### Table of formation energy, lattice parameter a and band gap for crystals of space group P3m1 that contain oxygen

Here the calculated formation energy, lattice parameter a and band gap are shown for 11 crystals of space group P3m1 that contain oxygen. The values come from SCAN calculations carried out in VASP.

\begin{tabular}{lrrr}
\hline
crystal & formation energy (eV/atom) & a (Å) & band gap (eV) \\
\hline
LaYO3 & -3.8385 & 3.79 & 4.47 \\
La2LuYO6 & -3.8026 & 3.77 & 4.48 \\
La2YScO6 & -3.7607 & 3.75 & 3.96 \\
LaLuO3 & -3.8412 & 3.73 & 4.63 \\
La2YAlO6 & -3.4075 & 3.71 & 3.23 \\
LaScO3 & -3.7033 & 3.69 & 3.96 \\
LuYO3 & -3.8763 & 3.61 & 4.73 \\
LaAlO3 & -3.0859 & 3.50 & 2.84 \\
HfSnSO & -1.5557 & 3.28 & 0.00 \\
ZrHfSO & -2.0663 & 3.19 & 0.00 \\
HfTiSO & -2.0059 & 3.10 & 0.00 \\
\hline
\end{tabular}

In this table, a higher formation energy mostly goes along with a smaller band gap. One exception is La2LuYO6 compared with LaYO3: its formation energy is higher, -3.8026 eV/atom against -3.8385 eV/atom, but its band gap of 4.48 eV is larger than the 4.47 eV of LaYO3. If only the 3 crystals that contain sulfur are considered, the mean band gap is 0.00 eV. The remaining crystals give a mean of 4.04 eV.